### Calculated formation energy and net spin moment per atom for crystals of four elements

The formation energy and net spin moment per atom of 11 crystals of four elements were calculated with PBEsol, using GPAW 26.7.0, and are collected in the table. The mean atomic mass is not a result of the calculations but follows directly from the chemical formula. Calculations of this kind do not establish whether all of these crystals can be made, and some of them exist only on paper.

```
crystal             formation energy (eV/atom)  mean atomic mass (u)  net moment per atom (μB)
CaMn4ZnSe8 (F-43m)                       -0.51                    68                     1.131
Ti2MnPbO6 (R3)                           -2.31                    45                     0.500
V3Mn3SnPb (P3m1)                          0.11                    80                     0.336
Y3Ti5CdSi6 (P31m)                        -0.40                    52                     0.256
FeNiW2O8 (P2)                            -1.75                    51                     0.500
TiSnPbC (Pmm2)                            0.89                    96                     0.396
FeCoBi2O6 (P4mm)                         -1.12                    63                     0.418
La3AlFe2O9 (Cmmm)                        -2.73                    47                     0.403
NbRuBr2N2 (P-6m2)                         0.03                    64                     0.583
MnFeNiPd (Pmm2)                           0.04                    69                     1.801
InFe2Co4Si (R-3m)                        -0.17                    61                     1.298
```

No clear relation between net spin moment per atom and formation energy is apparent in this table. With almost equal net spin moment per atom, 0.396 μB for TiSnPbC and 0.403 μB for La3AlFe2O9, the two crystals still differ markedly in formation energy, at 0.89 eV/atom and -2.73 eV/atom.